# Density of states near the Fermi level, net spin moment per atom and degree of spin polarisation near the Fermi level calculated for crystals that contain manganese

For 10 crystals that contain manganese, the density of states near the Fermi level, net spin moment per atom and degree of spin polarisation near the Fermi level were calculated with LDA, using CP2K. The results are given in the table below. The mean atomic mass in the table is not a result of the calculations. It follows directly from the formula.

```
crystal             mean atomic mass (u)  DOS within 0.2 eV of the Fermi level (states/eV per atom)  net moment per atom (μB)  degree of spin polarisation (%)
MnMoO4 (Cmmm)                         36                                                      0.501                       0.4                             34.7
MnP (Pnma)                            43                                                      0.546                       0.7                             37.8
MnNiP (P-62m)                         48                                                      0.585                       0.8                             64.0
Mn2AsP (P-6m2)                        54                                                      0.707                       1.1                             15.9
CaMnZn (P4/nmm)                       53                                                      0.767                       1.0                             44.9
MnAs (P6_3/mmc)                       65                                                      0.812                       1.7                             15.2
ScMn2CrN (P4/mmm)                     44                                                      0.833                       0.6                             12.3
Mn2CrAlN (P4/mmm)                     41                                                      0.837                       0.5                              7.5
CaMnPb (P4/nmm)                      101                                                      0.846                       1.3                             37.4
MnNi3 (Cu3Au type)                    58                                                      1.083                       1.2                              9.8
```

The net spin moment per atom ranges from 0.4 μB for MnMoO4 to 1.7 μB for MnAs. In most cases, a larger net spin moment per atom goes together with a higher mean atomic mass. Comparing MnP with ScMn2CrN shows an exception. The net spin moment per atom of MnP is larger (0.7 μB against 0.6 μB), while its mean atomic mass is lower (43 u against 44 u).